Using GPAW at the HSE06@PBE level, I obtained the band gaps for 8 crystals that contain hydrogen, as tabulated below. All structures were relaxed with PBE+D3(BJ) prior to the calculations reported here. I list the mean atomic mass for reference. It follows from the chemical formula rather than from the calculations.

\begin{tabular}{lrrr}
\hline
crystal & structure & band gap (eV) & mean atomic mass (u) \\
\hline
AlHO2 & Pmn2\_1 & 7.817 & 15 \\
LiBH8O7 & P-1 & 6.357 & 8 \\
NaH4C3N3O4 & P-1 & 6.233 & 11 \\
Cs2CaH2Cl2 & P4/mmm & 4.951 & 54 \\
K2CaH2Br2 & P4/mmm & 4.828 & 40 \\
K2CaH2Cl2 & P4/mmm & 4.809 & 27 \\
K2CaH2I2 & P4/mmm & 4.709 & 53 \\
Na3HI2 & P4/mmm & 4.626 & 54 \\
\hline
\end{tabular}

Across the table, the mean atomic mass and the band gap broadly move in opposite directions. An exception is found for Cs2CaH2Cl2 and K2CaH2Cl2: the mean atomic mass of Cs2CaH2Cl2 is higher (54 u against 27 u), yet its band gap is larger (4.951 eV against 4.809 eV). The band gap neither rises nor falls steadily in the series K2CaH2Cl2 4.809 eV, K2CaH2Br2 4.828 eV, K2CaH2I2 4.709 eV. Among the crystals, 3 contain oxygen. Their mean band gap is 6.802 eV, compared with 4.785 eV for the others. I stress that calculations of this kind cannot tell whether every crystal here can be synthesised. Some are known only on paper.